This section treats 8 films that contain germanium. The table gives their surface energy and density of states near the Fermi level, each computed with PBEsol in GPAW 26.7.0 with local orbitals.

| crystal | crystal structure | film | surface energy (J/m²) | DOS within 0.2 eV of the Fermi level (states/eV per atom) |
|---|---|---|---|---|
| Pt2SiGe(010) | P2_1/m | 7.3 Å | 1.62 | 0.383 |
| Ti2Si3Ge(010) | P2/c | 8.3 Å | 1.70 | 0.551 |
| Ti2SiGe(010) | C2/m | 3.6 Å | 1.75 | 1.120 |
| TiPtGe2(100) | Pmn2_1 | 5.5 Å | 1.64 | 0.628 |
| Mn3Ge(0001) | P6_3/mmc | 8.2 Å | 2.23 | 1.578 |
| Si2Ge3C(11-20) | P3m1 | 5.6 Å | 0.80 | 0.230 |
| NbGe2(0001) | P6_222 | 9.0 Å | 2.05 | 0.836 |
| Si3GeC2(11-20) | P3m1 | 6.5 Å | 1.03 | 0.168 |

The density of states near the Fermi level spans a range from 0.168 states/eV per atom for Si3GeC2(11-20) to 1.578 states/eV per atom for Mn3Ge(0001). The table shows a general tendency for the surface energy to rise as the density of states near the Fermi level rises. Compare Ti2SiGe(010) with NbGe2(0001). The density of states near the Fermi level of Ti2SiGe(010) is higher (1.120 states/eV per atom against 0.836 states/eV per atom), while its surface energy is lower (1.75 J/m² against 2.05 J/m²).